### Computed band gaps of crystals that contain bismuth

For 17 crystals that contain bismuth, band gaps were calculated with LAK in VASP. The table sums up what came out. Structural relaxation was done separately and earlier, with PBE. The average atomic mass needs no calculation of this kind, since the formula fixes it.

<table>
<tr><th>crystal</th><th>mean atomic mass (u)</th><th>band gap (eV)</th></tr>
<tr><td>NaZrTiBiO6 (Cm)</td><td>46.7</td><td>3.54</td></tr>
<tr><td>TaBiO4 (Cmmm)</td><td>75.7</td><td>2.35</td></tr>
<tr><td>Al3BiO6 (R3)</td><td>38.6</td><td>3.38</td></tr>
<tr><td>Ge2BiSb3Se8 (C222)</td><td>96.5</td><td>0.00</td></tr>
<tr><td>Ag2Bi2Te3S3 (Cm)</td><td>111.3</td><td>0.00</td></tr>
<tr><td>AlBiO3 (R3c)</td><td>56.8</td><td>3.55</td></tr>
<tr><td>Sr2TiBiSe6 (P4/mmm)</td><td>90.6</td><td>0.00</td></tr>
<tr><td>YPb2BiO6 (Fm-3m)</td><td>80.8</td><td>2.48</td></tr>
<tr><td>Sn4BiSb3O14 (R-3m)</td><td>57.9</td><td>2.54</td></tr>
<tr><td>KBiO2 (R-3m)</td><td>70.0</td><td>1.40</td></tr>
<tr><td>LaBiO3 (R3c)</td><td>79.2</td><td>3.64</td></tr>
<tr><td>Sr2InCdBi4 (I-4m2)</td><td>154.8</td><td>0.00</td></tr>
<tr><td>VMn2BiO7 (Cm)</td><td>43.8</td><td>1.00</td></tr>
<tr><td>CsBiTeSe (Pmm2)</td><td>137.1</td><td>0.16</td></tr>
<tr><td>DyBi (rock salt)</td><td>185.7</td><td>0.00</td></tr>
<tr><td>TaPb2BiO6 (P4/mmm)</td><td>90.0</td><td>0.00</td></tr>
<tr><td>In3Ge2BiSe8 (C222)</td><td>95.0</td><td>0.00</td></tr>
</table>

Sorting by mean atomic mass mostly sorts by band gap in reverse: crystals with a higher mean atomic mass generally show a smaller band gap. LaBiO3 and VMn2BiO7 are a case where it does not hold. LaBiO3 has 79.2 u for mean atomic mass and VMn2BiO7 has 43.8 u, yet the band gap of LaBiO3 is larger, at 3.64 eV against 1.00 eV.